**Calculated density of states near the Fermi level, formation energy and volume per atom of crystals of four elements**

Using SIESTA with PBEsol, the density of states near the Fermi level, formation energy and volume per atom were computed for 9 crystals of four elements. The table below summarises the results. The column of mean atomic mass followed from the formula alone and was not part of the calculated results.

| crystal | DOS within 0.2 eV of the Fermi level (states/eV per atom) | formation energy (eV/atom) | mean atomic mass (u) | volume per atom (Å³) |
|---|---|---|---|---|
| LaRu2BiO6 (R32) | 0.655 | -1.677 | 65 | 12.1 |
| CoCu2GeTe4 (I-42m) | 0.637 | 0.144 | 96 | 26.2 |
| Al4CoNi2Rh (Pmmm) | 0.518 | -0.737 | 48 | 12.1 |
| Hf2CoPt2Si4 (Imm2) | 0.515 | -0.498 | 102 | 16.6 |
| FeCoNi2B4 (Pm) | 0.409 | -0.428 | 34 | 7.7 |
| ScPb2BiS6 (Fm-3m) | 0.705 | -0.405 | 86 | 25.6 |
| SrZrZn4Sb4 (P2/m) | 0.480 | -0.161 | 93 | 24.4 |
| InHgH2O2 (C2) | 0.161 | -0.755 | 58 | 12.4 |
| VGeSnC (P3m1) | 0.602 | 0.726 | 64 | 18.1 |

The largest volume per atom in the table was that of CoCu2GeTe4 (26.2 Å³), and the smallest was that of FeCoNi2B4 (7.7 Å³). The table showed a tendency for the volume per atom to be larger in crystals where the mean atomic mass was higher. This tendency did not hold for Hf2CoPt2Si4 and ScPb2BiS6. Although Hf2CoPt2Si4 had the higher mean atomic mass (102 u against 86 u), its volume per atom of 16.6 Å³ was smaller than the 25.6 Å³ of ScPb2BiS6.